Using PBE in SIESTA, we computed the volume per atom, band gap, density and effective electron mass of 10 crystals that contain tin. The table summarizes these results.

```
crystal       structure  volume per atom (Å³)  band gap (eV)  density (g/cm³)  electron mass (mₑ)
ZrSnO4             Cmmm                13.101          1.687             5.79                0.32
Cs4HfSnI12         R-3m                46.748          0.392             4.64                0.35
ZnCdSnO3           Pmm2                17.712          0.533             5.38                0.41
SrSn2PbO6          P4mm                14.478          0.426             7.21                0.19
CaZr2SnO6        P4/mmm                14.352          2.562             5.06                0.72
MgZnSnO3           P3m1                15.008          0.871             4.73                0.33
Y4Hf2TiSnO14       C2/m                12.970          2.990             6.42                1.71
MgZn5Sn2Te8        P3m1                34.424          0.796             4.85                0.68
Ge5SnN8              Pm                13.556          1.065             5.20                0.20
TiSnO3             Amm2                13.099          1.591             5.44                1.11
```

The band gap reaches its maximum of 2.990 eV for Y4Hf2TiSnO14. Its minimum, 0.392 eV, belongs to Cs4HfSnI12. We observe an inverse trend between the volume per atom and the band gap. Exceptions may occur. Compare CaZr2SnO6 with TiSnO3. The volume per atom is larger for CaZr2SnO6 (14.352 Å³ against 13.099 Å³). The band gap is larger for CaZr2SnO6 (2.562 eV against 1.591 eV). MgZn5Sn2Te8 and SrSn2PbO6 form one more exception. The larger volume per atom belongs to MgZn5Sn2Te8 (34.424 Å³, compared with 14.478 Å³ for SrSn2PbO6). The band gap of MgZn5Sn2Te8, at 0.796 eV, is larger than the 0.426 eV found for SrSn2PbO6. ZrSnO4 and Y4Hf2TiSnO14 nearly match in volume per atom (13.101 Å³ against 12.970 Å³). In band gap they differ clearly (1.687 eV against 2.990 eV).

PBE usually gives band gaps that are smaller than measured. Measured volumes are usually slightly smaller than those from PBE. The calculated densities are thus slightly too low.